**Films with (001) faces compared by ionisation energy, band gap and electron affinity**

The values of ionisation energy, band gap and electron affinity in this table are calculated, not measured. They come from PBEsol runs in GPAW 26.7.0 for 11 films with (001) faces. The crystal structures had been relaxed with PBE before these calculations.

```
crystal	crystal structure	film	ionisation energy (eV)	band gap (eV)	electron affinity (eV)
GeO2(001)	Pbcn	4.8 Å	7.72	2.8	4.891
RuTe2(001)	Pa-3	12.9 Å	4.90	0.3	4.600
MgC2(001)	I4/mmm	14.1 Å	6.79	2.3	4.510
Sn(001)	diamond	10.0 Å, H-capped	4.86	0.4	4.455
TiO2(001)	I4_1/amd	4.9 Å	6.23	1.8	4.432
Si(001)	C2/m	11.1 Å, H-capped	4.86	1.1	3.767
PbS(001)	rock salt	18.1 Å	4.55	1.0	3.541
ScN(001)	rock salt	4.5 Å	3.44	0.4	3.005
MgS(001)	rock salt	15.7 Å	5.53	2.7	2.795
SnF2(001)	P4_12_12	10.6 Å	5.64	3.2	2.471
PbF2(001)	Pnma	11.5 Å	6.36	4.2	2.139
```

A higher ionisation energy usually goes with a larger band gap here. This is a tendency, not a strict rule. RuTe2(001) has a higher ionisation energy than PbS(001), at 4.90 eV against 4.55 eV. Yet its band gap is smaller, at 0.3 eV against 1.0 eV. MgC2(001) too goes against the tendency when set beside SnF2(001). It has the higher ionisation energy of the two, 6.79 eV compared with 5.64 eV for SnF2(001). Its band gap, 2.3 eV, is smaller than the 3.2 eV found for SnF2(001). The band gap ranges from 0.3 eV for RuTe2(001) to 4.2 eV for PbF2(001).